The table below lists the maximum shift of a host atom, outward shift of the neighbours and defect formation energy of 8 point defects in crystals that contain boron, calculated with MACE-MPA-0+D3(BJ) in MACE 0.3.16.

```
crystal    crystal structure                                      defect  max. shift of a host atom (Å)  mean outward shift of neighbours (Å)  defect formation energy (eV)
Na3BN2                P2_1/c                 B vacancy, cell of 23 atoms                          1.187                                -0.668                           4.5
AlB3P2N2                  Cm   B vacancy (site 1 of 3), cell of 31 atoms                          0.782                                -0.614                           1.4
BAsO4                    I-4                As vacancy, cell of 29 atoms                          0.898                                -0.448                           8.1
Al4BAs5                  R3m  Al vacancy (site 3 of 4), cell of 39 atoms                          0.365                                -0.308                           3.4
B2SbP                   P3m1          P-on-Sb antisite, cell of 36 atoms                          0.236                                -0.226                          -1.8
BAs                 wurtzite                 B vacancy, cell of 35 atoms                          0.089                                -0.087                           1.6
BN                         –          B vacancy, sheet, cell of 31 atoms                          0.059                                 0.059                           3.7
KBe2BO3F2                R32                 B vacancy, cell of 35 atoms                          0.139                                 0.079                          10.8
```

At the top of the defect formation energy range sits the B vacancy in KBe2BO3F2 with 10.8 eV. At the bottom is the P-on-Sb antisite in B2SbP with -1.8 eV. No clear relation between outward shift of the neighbours and defect formation energy shows up in this table. Each defect is neutral, and its energy is given for atoms exchanged with the pure elements.